**Formation energy, lattice parameter c and volume per atom in a set of crystals of space group P31m that contain sulfur**

All values in the table are calculated results: the formation energy, lattice parameter c and volume per atom of 9 crystals of space group P31m that contain sulfur, obtained with r2SCAN in the unnamed plane-wave code.

| crystal | formation energy (eV/atom) | c (Å) | volume per atom (Å³) |
|---|---|---|---|
| Cd3Hg3TeSe2S3 | -0.486 | 7.05 | 28.3 |
| Zn6Te3SeS2 | -0.687 | 6.74 | 24.5 |
| ZnCd5SeS5 | -0.832 | 6.76 | 24.9 |
| Cd3Hg3Te2SeS3 | -0.456 | 7.14 | 29.3 |
| AlGa2Ag3S6 | -0.624 | 6.85 | 18.7 |
| CdHg5S6 | -0.325 | 6.83 | 25.9 |
| Hg6Te3SeS2 | -0.180 | 7.30 | 31.3 |
| Ca3Zn2CdSe3S3 | -1.455 | 6.88 | 27.9 |
| Zn2CdSn3Se3S3 | -0.495 | 8.21 | 29.1 |

In general, the lattice parameter c and the volume per atom go up together, although not in every case. AlGa2Ag3S6 and ZnCd5SeS5 depart from this pattern. The lattice parameter c is larger for AlGa2Ag3S6 (6.85 Å) than for ZnCd5SeS5 (6.76 Å), yet the volume per atom of AlGa2Ag3S6, at 18.7 Å³, is smaller than the 24.9 Å³ found for ZnCd5SeS5.